For 9 crystals of two elements, the band gap, volume per atom and density given below were obtained from sX-LDA calculations carried out in VASP 6.6.1. The mean atomic mass is not a result of the calculations but follows directly from the chemical formula.

| crystal | band gap (eV) | mean atomic mass (u) | volume per atom (Å³) | density (g/cm³) |
|---|---|---|---|---|
| ZrS2 (CdI2 type) | 1.228 | 51.8 | 22.10 | 3.89 |
| InS (P6_3/mmc) | 1.134 | 73.4 | 25.62 | 4.76 |
| SnS2 (CdI2 type) | 1.908 | 60.9 | 22.39 | 4.52 |
| SnS2 (P6_3mc) | 1.720 | 60.9 | 22.36 | 4.53 |
| AgAu (CsCl type) | 0.000 | 152.4 | 17.40 | 14.54 |
| AlSb (NiAs type) | 0.000 | 74.4 | 22.23 | 5.55 |
| Y2O3 (P-3m1) | 5.613 | 45.2 | 12.79 | 5.86 |
| GaS (P6_3/mmc) | 1.876 | 50.9 | 21.18 | 3.99 |
| CdTe (wurtzite) | 1.361 | 120.0 | 33.93 | 5.87 |

A higher mean atomic mass is, for most entries, accompanied by a smaller band gap. Compared with InS, CdTe combines a higher mean atomic mass (120.0 u versus 73.4 u) with a larger band gap (1.361 eV versus 1.134 eV), contrary to the tendency stated above.